### Table of band gaps for crystals that contain sulfur

Using HSE06 as implemented in VASP, the band gaps were computed for 8 crystals that contain sulfur. The table summarizes these values. Before these calculations, the structures had been relaxed with PBEsol. The mean atomic mass is derived from the composition given by the formula, not from any calculation.

| crystal | band gap (eV) | mean atomic mass (u) |
|---|---|---|
| BeSO4 (I-4) | 9.0 | 17.5 |
| Na3Al2AgB2S8 (C2) | 3.8 | 31.8 |
| MgZnAl4S8 (F-43m) | 3.5 | 32.4 |
| Na4SeS (P4/mmm) | 3.2 | 33.8 |
| MgAg2SiS4 (I-4) | 3.0 | 49.5 |
| Zn3Cd3Te2Se3S (Cm) | 1.9 | 88.1 |
| TiSeS (I2_12_12_1) | 1.7 | 53.0 |
| HgPbS2 (P-4m2) | 1.2 | 118.0 |

The band gap and the mean atomic mass tend to move in opposite directions: most crystals with a larger band gap have a lower mean atomic mass. A case that does not fit is that of Zn3Cd3Te2Se3S and TiSeS. The band gap is 1.9 eV for Zn3Cd3Te2Se3S and 1.7 eV for TiSeS, and the mean atomic mass is 88.1 u and 53.0 u, so the crystal with the larger band gap here has the higher mean atomic mass.